Calculated Debye temperature, density and volume per atom of crystals of four elements

Please find below the Debye temperature, density and volume per atom of 9 crystals of four elements, which I calculated with PET-MAD-S 1.6 in UPET 0.3.1.

| crystal | elastic Debye temperature (K) | density (g/cm³) | volume per atom (Å³) |
|---|---|---|---|
| ZrTiMoSi6 (P2) | 656 | 5.149 | 14.46 |
| TiTa2NbC4 (C2/m) | 591 | 10.482 | 10.91 |
| ZrHfTiN3 (P2/m) | 582 | 8.940 | 11.13 |
| Ga4SbAsP2 (Cm) | 336 | 4.874 | 22.89 |
| AlInSbN (R3m) | 264 | 5.343 | 21.57 |
| Ga4Te2SeS3 (Cm) | 240 | 4.417 | 26.66 |
| CuAg5As2S8 (C2) | 199 | 4.789 | 21.87 |
| Na2SrCdSb2 (Pmc2_1) | 198 | 4.611 | 29.38 |
| Sn4Te3SeS4 (R3m) | 194 | 5.227 | 28.19 |

Crystals with a higher Debye temperature tend, on the whole, to have a smaller volume per atom. An exception can be seen in ZrTiMoSi6, whose Debye temperature (656 K) is higher than that of TiTa2NbC4 (591 K), while its volume per atom (14.46 Å³) is larger than that of TiTa2NbC4 (10.91 Å³). In the table, ZrTiMoSi6 has the highest Debye temperature and Sn4Te3SeS4 the lowest Debye temperature, with values of 656 K and 194 K respectively.